### Crystals of three elements: birefringence, volume per atom, shear modulus and refractive index

The table below lists the birefringence, volume per atom, shear modulus and refractive index of 6 crystals of three elements, all calculated with PBEsol in VASP.

```
crystal  structure  birefringence, extraordinary less ordinary index  volume per atom (Å³)  shear modulus (GPa)  long-wavelength refractive index
LaYCl6         P-6                                              0.09                 24.35                 20.4                             1.992
Ba4S3O       Pm-3m                                              0.00                 29.50                 27.9                             2.230
Ba3SrO4      Pm-3m                                              0.00                 19.83                 41.3                             2.048
Si2GeC3     P6_3mc                                              0.05                 10.93                174.0                             2.730
ZnCN2         R-3m                                              0.86                 10.51                 32.7                             2.230
BaLi2S2      P-3m1                                             -0.01                 21.96                 27.0                             2.148
```

- Crystals with a larger volume per atom mostly have a lower shear modulus, though not in every case.
- Ba4S3O doesn't fit that tendency. Its volume per atom is larger than that of LaYCl6 (29.50 Å³ against 24.35 Å³), yet its shear modulus is higher (27.9 GPa against 20.4 GPa).
- Split the table by whether the crystals contain barium: the 3 that do average 23.76 Å³ in volume per atom, the others 15.26 Å³.
- The volume per atom ranges from 10.51 Å³ for ZnCN2 up to 29.50 Å³ for Ba4S3O.